# Computed gap between filled and empty levels and maximum shift of a host atom for a set of point defects in crystals that contain titanium

The table below gives the gap between filled and empty levels and maximum shift of a host atom for 6 point defects in crystals that contain titanium. All values were obtained from rVV10 calculations carried out in the unnamed plane-wave code.

| crystal | crystal structure | defect | gap between filled and empty levels (eV) | max. shift of a host atom (Å) |
|---|---|---|---|---|
| ZrTiS4 | P-3m1 | S interstitial, cell of 25 atoms | 0.000 | 0.294 |
| TiSnSe4 | P3m1 | Se vacancy (site 2 of 4), cell of 23 atoms | 0.000 | 0.264 |
| TiSnSeS3 | P3m1 | Ti-on-Sn antisite (next to 6 S), cell of 36 atoms | 0.000 | 0.165 |
| Ti2Sn3Se2S8 | P3m1 | Sn-on-Ti antisite (site 2 of 2), cell of 45 atoms | 0.000 | 0.136 |
| Ti2Sn3Se4S6 | P3m1 | Se-on-S antisite (site 4 of 6), cell of 45 atoms | 0.156 | 0.046 |
| Zr3TiSe3S5 | P3m1 | Ti-on-Zr antisite (site 3 of 3), cell of 36 atoms | 0.246 | 0.114 |

In general, the gap between filled and empty levels decreases as the maximum shift of a host atom increases, so that a larger maximum shift of a host atom mostly goes with a smaller gap between filled and empty levels. This trend is not without exceptions. The Ti-on-Zr antisite in Zr3TiSe3S5 has a larger maximum shift of a host atom than the Se-on-S antisite in Ti2Sn3Se4S6 (0.114 Å against 0.046 Å), yet its gap between filled and empty levels is larger (0.246 eV against 0.156 eV). Among the crystals considered, the S interstitial in ZrTiS4 has the largest maximum shift of a host atom (0.294 Å), whereas the Se-on-S antisite in Ti2Sn3Se4S6 has the smallest maximum shift of a host atom (0.046 Å).